## Computed densities of states near the Fermi level of crystals that contain iodine

For 9 crystals that contain iodine, the densities of states near the Fermi level given here were computed with PBE, using CP2K 2026.2. The geometries are taken from an earlier relaxation carried out with PBE+D3(BJ). The mean atomic mass needs no calculation of this kind, since it is fixed by the formula of each crystal.

| crystal | structure | mean atomic mass (u) | DOS within 0.2 eV of the Fermi level (states/eV per atom) |
|---|---|---|---|
| AlGa2Pd3I2 | I-4m2 | 92 | 0.3 |
| VSbAs2I2 | P-6m2 | 96 | 0.8 |
| Y2AlPd3I2 | I-4m2 | 97 | 0.4 |
| SbAs2PI2 | P-6m2 | 93 | 0.5 |
| AlPd3Bi2I2 | I-4m2 | 127 | 0.4 |
| NbSbAs2I2 | P-6m2 | 103 | 0.6 |
| TaSbAs2I2 | P-6m2 | 118 | 0.7 |
| AlIn2Pd3I2 | I-4m2 | 104 | 0.3 |
| NbBi2SbI2 | P-6m2 | 148 | 0.7 |

Within this table there is no discernible connection between the mean atomic mass and the density of states near the Fermi level.